## Calculated Poisson's ratio, Debye temperature and Young's modulus of crystals of four elements

The table below lists the Poisson's ratio, Debye temperature and Young's modulus of 10 crystals of four elements, all calculated with SevenNet-0 in SevenNet 0.13.0.

```
crystal,structure,Poisson's ratio,elastic Debye temperature (K),Young's modulus (GPa)
K2TaNbO6,Fm-3m,0.2473,608.05,266
K2Si2Ge2O7,P-3m1,0.2634,379.09,66
Hf2GeSnO8,Pmmm,0.2929,492.24,232
AlGaInN3,P3m1,0.2998,526.51,196
AlGa7SbP7,Cm,0.3177,319.99,77
Cs2LiLaI6,Fm-3m,0.3229,103.09,14
Ba2Nb3PbO9,P4/mmm,0.3251,418.25,172
Fe2CoRhN,P4/mmm,0.3813,341.68,121
Ni3IrSi3Ge,Pm,0.3982,298.34,101
Ti2Pt2SiGe,Pmn2_1,0.4370,190.02,59
```

Crystals with a higher Debye temperature tend to have a higher Young's modulus as well, although the trend is not strict. K2Si2Ge2O7 and Ni3IrSi3Ge are an example that does not fit. Although the Debye temperature of K2Si2Ge2O7 is higher (379.09 K, versus 298.34 K for Ni3IrSi3Ge), its Young's modulus is lower (66 GPa, versus 101 GPa). The 4 crystals that contain oxygen have a mean Young's modulus of 184 GPa, while the rest average 95 GPa.